For this part of the work we calculated the band gap, density and volume per atom of 12 crystals that contain oxygen, using PBEsol as implemented in Quantum ESPRESSO, and the results are collected in the table below. We list the mean atomic mass only for reference, since it follows from the chemical formula and not from the calculations.

| crystal | structure | band gap (eV) | density (g/cm³) | mean atomic mass (u) | volume per atom (Å³) |
|---|---|---|---|---|---|
| Li8SiO6 | P6_3cm | 4.61 | 2.23 | 12 | 8.913 |
| K2CO3 | P6_3/mcm | 4.31 | 2.60 | 23 | 14.684 |
| Al3GaO6 | Pm | 3.30 | 4.38 | 25 | 9.351 |
| SrCaTiSnO6 | Pmmm | 2.94 | 5.23 | 39 | 12.383 |
| YGa3O6 | R3 | 2.91 | 6.13 | 39 | 10.667 |
| YVO4 | I4_1/a | 2.80 | 4.87 | 34 | 11.585 |
| LaScO3 | P2/m | 2.78 | 5.58 | 46 | 13.788 |
| Sr3MgO4 | Pm-3m | 2.12 | 4.73 | 44 | 15.418 |
| RuWO4 | I4_1md | 0.00 | 8.93 | 58 | 10.814 |
| NbO2 | P4_2/mnm | 0.00 | 5.94 | 42 | 11.648 |
| RhO2 | fluorite | 0.00 | 7.83 | 45 | 9.533 |
| MgCu2SiO4 | P-3m1 | 0.00 | 4.78 | 30 | 10.570 |

Looking across the table, the band gap and the mean atomic mass mostly move in opposite directions, so that a larger band gap usually comes with a lower mean atomic mass. The comparison between LaScO3 and MgCu2SiO4 runs the other way. Although the band gap of LaScO3 is larger, at 2.78 eV against 0.00 eV, its mean atomic mass is higher, at 46 u against 30 u. As is usual for PBEsol, the calculated band gaps are expected to be smaller than those found by measurement.